Work function and density of states near the Fermi level for a set of films that contain zirconium

Each row gives work function and density of states near the Fermi level for one of 8 films that contain zirconium. The values come from PBEsol calculations in SIESTA.

| crystal | crystal structure | film | work function (eV) | DOS within 0.2 eV of the Fermi level (states/eV per atom) |
|---|---|---|---|---|
| ZrHf3(10-10) | – | 11 Å, Zr at the surface | 3.190 | 1.39 |
| Zr2TiNi3(010) | – | 15 Å, Ti at the surface | 3.587 | 1.00 |
| Zr4Ta6C5(11-20) | – | 8 Å, Zr at the surface | 2.289 | 0.84 |
| ZrNi(010) | Cmcm | 19.7 Å | 3.016 | 0.83 |
| ZrAgGe(001) | I4/mmm | 14.3 Å | 3.260 | 0.47 |
| ZrTiN2(110) | P4/mmm | 4.4 Å | 1.930 | 0.44 |
| ZrHf2WC4(010) | C2/m | 4.8 Å | 3.477 | 0.42 |
| ZrHf2CN2(110) | I4mm | 6.8 Å | 2.566 | 0.22 |

The density of states near the Fermi level does not follow the work function in any clear way in these data. Splitting the table, the 3 crystals that contain carbon average 0.49 states/eV per atom in density of states near the Fermi level. The others average 0.83 states/eV per atom. ZrHf3(10-10) has the highest density of states near the Fermi level in the table, at 1.39 states/eV per atom. ZrHf2CN2(110) has the lowest, at 0.22 states/eV per atom.